**Calculated mean nearest-neighbour distance and density of crystals with the half-Heusler structure**

This memo collects calculated mean nearest-neighbour distance and density for 10 crystals with the half-Heusler structure. The calculations were run with MACE-MPA-0 in MACE. No calculation was needed for the mean atomic mass, since it follows from the formula.

| crystal | mean nearest-neighbour distance (Å) | density (g/cm³) | mean atomic mass (u) |
|---|---|---|---|
| LiMgAs | 2.6937 | 2.929 | 35 |
| NaLiSe | 2.8169 | 2.627 | 36 |
| VNiSi | 2.3732 | 5.557 | 46 |
| ZrSO | 2.5010 | 4.801 | 46 |
| NbNiSi | 2.4486 | 6.600 | 60 |
| TiFeSb | 2.5700 | 7.163 | 75 |
| TaNiSi | 2.4400 | 9.939 | 89 |
| TiRuSb | 2.6549 | 7.801 | 90 |
| ScPtSb | 2.7609 | 9.271 | 121 |
| LaPdSn | 2.9982 | 7.284 | 121 |

The density and the mean atomic mass mostly move in the same direction. A crystal with a higher density usually also has a higher mean atomic mass. One exception: TaNiSi has a higher density than LaPdSn (9.939 g/cm³ against 7.284 g/cm³), while the mean atomic mass of TaNiSi is lower (89 u against 121 u). LaPdSn is less dense than TaNiSi even though its atoms are heavier. The reason is that they take up more room, with a volume per atom of 27.664 Å³ against 14.910 Å³. Since density is mean atomic mass divided by volume per atom, the extra volume more than offsets the extra mass. Two crystals with nearly equal density are TiFeSb (7.163 g/cm³) and LaPdSn (7.284 g/cm³). Their mean atomic mass still differs clearly: 75 u for TiFeSb, 121 u for LaPdSn. Of the crystals in the table, TaNiSi has the highest density, at 9.939 g/cm³, and NaLiSe has the lowest, at 2.627 g/cm³. Averaged over the 3 crystals that contain antimony, the density is 8.078 g/cm³, compared with 5.677 g/cm³ for the rest.